# The work function and density of states near the Fermi level of films that contain silicon

The work function and density of states near the Fermi level of 10 films that contain silicon were calculated with RPBE by means of VASP 6.6.1. The values are reported in the table below. All calculations were performed on structures that had been relaxed with PBEsol beforehand.

| crystal | crystal structure | film | work function (eV) | DOS within 0.2 eV of the Fermi level (states/eV per atom) |
|---|---|---|---|---|
| TiNbSi4(010) | Amm2 | 7.0 Å | 4.445 | 0.5 |
| Pd2SiGe(100) | P2_1 | 9.9 Å | 4.368 | 0.3 |
| TiPtSi2(100) | Pmn2_1 | 8.0 Å | 4.267 | 0.5 |
| TiNiSi2(100) | Pmn2_1 | 7.6 Å | 4.172 | 0.5 |
| Ti2SiC(010) | Pmc2_1 | 14.1 Å | 4.127 | 0.5 |
| CoNiSiGe(010) | Pmc2_1 | 11.6 Å | 4.123 | 0.4 |
| TiTaSi4(110) | F222 | 8.3 Å | 4.095 | 0.5 |
| Zr2Si(101) | I4/mcm | 4.1 Å | 3.295 | 1.0 |
| ScHfSi(11-20) | P6_3/mmc | 4.7 Å | 3.085 | 1.2 |
| CaSi(001) | Cmcm | 3.9 Å | 2.710 | 1.2 |

The density of states near the Fermi level tends to be lower where the work function is larger. An exception is provided by TiNbSi4(010) and CoNiSiGe(010). The work function is larger for TiNbSi4(010), at 4.445 eV compared with 4.123 eV, yet the density of states near the Fermi level of TiNbSi4(010) is higher, at 0.5 states/eV per atom compared with 0.4 states/eV per atom. Of the crystals listed, 5 contain titanium. Their mean work function is 4.221 eV, against 3.516 eV for the others. The largest work function in the table is found for TiNbSi4(010) (4.445 eV), and the smallest work function for CaSi(001) (2.710 eV).